Elemental crystals, calculated Debye temperature, bulk modulus and shear modulus

Listed: Debye temperature, bulk modulus and shear modulus of 11 elemental crystals. All values were calculated with rSCAN in VASP 6.6.1.

| crystal | structure | elastic Debye temperature (K) | bulk modulus (GPa) | shear modulus (GPa) |
|---|---|---|---|---|
| C | diamond | 2281 | 456 | 554 |
| Re | fcc | 403 | 395 | 185 |
| Ir | fcc | 441 | 376 | 235 |
| Ru | fcc | 547 | 333 | 193 |
| Rh | fcc | 500 | 283 | 163 |
| Pd | fcc | 259 | 189 | 42 |
| Au | fcc | 138 | 156 | 21 |
| Ag | fcc | 224 | 106 | 31 |
| Si | diamond | 663 | 97 | 70 |
| Ge | diamond | 374 | 73 | 55 |
| Sn | diamond | 213 | 43 | 25 |

C has the highest Debye temperature (2281 K) and Au the lowest Debye temperature (138 K). Crystals with a higher Debye temperature mostly have a higher shear modulus as well. Against the tendency, the shear modulus of Si is lower than that of Ir (70 GPa against 235 GPa), although Si has the higher Debye temperature (663 K against 441 K). Mean Debye temperature: 883 K for the 4 crystals that have the diamond structure, 359 K for all others.